Below are densities of 15 crystals of space group Cmmm. None of the values is measured. They were computed in the unnamed code with PBE. Mean atomic mass comes from the chemical formula, not from the calculations.

```
crystal,density (g/cm³),mean atomic mass (u)
Hf3C4,9.69,83.4
Hf3Br2,7.68,139.1
TaBiTe4,7.00,150.1
MgZn3O4,5.89,35.6
Ge2Sb2S,5.71,84.2
WSi2C3,5.59,46.0
ZrTi3C4,5.37,35.4
B2Se,4.83,33.5
ScAl2Sb2As,4.54,69.6
GeSn2N2,4.34,67.6
GaB3,3.69,25.5
SbSeBr3,3.63,88.1
BeAl6,2.39,24.4
B3C2,2.34,11.3
NaBe3,1.33,12.5
```

For density, Hf3C4 leads with 9.69 g/cm³. NaBe3 comes last with 1.33 g/cm³. The density and the mean atomic mass tend to rise together. Crystals with a higher density mostly have a higher mean atomic mass. MgZn3O4 goes against this trend. Its density is higher than that of SbSeBr3, 5.89 g/cm³ against 3.63 g/cm³. Yet its mean atomic mass is lower, 35.6 u against 88.1 u. SbSeBr3 is less dense than MgZn3O4. This holds despite its heavier atoms. The volume per atom of SbSeBr3 is 40.3 Å³. For MgZn3O4 it is 10.0 Å³. Since density is mean atomic mass divided by volume per atom, this explains the result. One more case is ZrTi3C4 against GeSn2N2. For density, ZrTi3C4 has 5.37 g/cm³ and GeSn2N2 has 4.34 g/cm³. For mean atomic mass, ZrTi3C4 has 35.4 u and GeSn2N2 has 67.6 u. ZrTi3C4 thus combines the higher density with the lower mean atomic mass. The atoms of GeSn2N2 are heavier on average. Still, GeSn2N2 is the less dense of the two. Its atoms take up more room: 25.9 Å³ per atom against 10.9 Å³ for ZrTi3C4. Density is mean atomic mass over volume per atom. The larger volume therefore explains the result. GaB3 and SbSeBr3 have nearly the same density: 3.69 g/cm³ and 3.63 g/cm³. Their mean atomic masses differ clearly: 25.5 u and 88.1 u. With PBE, volumes usually exceed measured ones slightly. Densities fall slightly below measured values.